None of the numbers below were measured. The band gap and mean nearest-neighbour distance of these 9 single layers were calculated with LDA in GPAW 26.7.0.

\begin{tabular}{lrr}
\hline
crystal & band gap (eV) & mean nearest-neighbour distance (Å) \\
\hline
Ga8Te3SeS4 & 1.148 & 2.4266 \\
GeBi2Te3Se & 0.757 & 2.9257 \\
B4SeC2S & 0.719 & 1.7013 \\
ZrI2 & 0.427 & 2.8822 \\
Sc3BiTe2Se2S2 & 0.410 & 2.6448 \\
ZrSnSe3S & 0.000 & 2.5783 \\
TiSnSe4 & 0.000 & 2.5604 \\
TaBiSe4 & 0.000 & 2.6038 \\
Ti4Te3SeS4 & 0.000 & 2.4704 \\
\hline
\end{tabular}

There is no clear trend linking band gap and mean nearest-neighbour distance among these crystals.